Each row is one of 11 crystals of space group Cmmm. The Young's modulus, formation energy and maximum zone-centre phonon frequency without LO shift come from calculations with PET-OMat-S. The program was UPET.

\begin{tabular}{lrrr}
\hline
crystal & Young's modulus (GPa) & formation energy (eV/atom) & max. phonon at Γ, no LO shift (cm⁻¹) \\
\hline
Al6CuPt3Ir2 & 161.1 & -0.8178 & 366.64 \\
Mn3Co2NiGe6 & 207.2 & -0.1998 & 358.04 \\
CrNiPdPt & 219.9 & -0.0054 & 252.15 \\
ZrCr3N4 & 329.8 & -0.7679 & 604.25 \\
VMoSi4 & 330.7 & -0.4528 & 408.65 \\
Al2GaCo2Pt & 157.6 & -0.5578 & 366.00 \\
NbW & 169.5 & -0.0253 & 219.15 \\
TaMo & 174.1 & -0.0950 & 207.20 \\
Al3Ni2Ru & 208.2 & -0.6808 & 381.72 \\
WMo & 334.2 & -0.0018 & 240.10 \\
HfNbCo4Si4 & 251.0 & -0.6564 & 516.01 \\
\hline
\end{tabular}

Of all the crystals here, WMo has the highest formation energy: -0.0018 eV/atom. At the other end sits Al6CuPt3Ir2, with -0.8178 eV/atom. On the whole, a crystal with a higher maximum zone-centre phonon frequency without LO shift has a lower formation energy. This is a tendency, not a law.

HfNbCo4Si4 is an exception. Its maximum zone-centre phonon frequency without LO shift is higher than that of Al6CuPt3Ir2 (516.01 cm⁻¹ against 366.64 cm⁻¹). Yet its formation energy is higher: -0.6564 eV/atom against -0.8178 eV/atom. Another counter-example is CrNiPdPt compared with TaMo. The higher maximum zone-centre phonon frequency without LO shift belongs to CrNiPdPt, with 252.15 cm⁻¹ against 207.20 cm⁻¹. Even so, CrNiPdPt has a formation energy of -0.0054 eV/atom, which is higher than the -0.0950 eV/atom of TaMo. Split the table in two. The 3 crystals that contain aluminium have a mean formation energy of -0.6855 eV/atom. The others have a mean of -0.2756 eV/atom.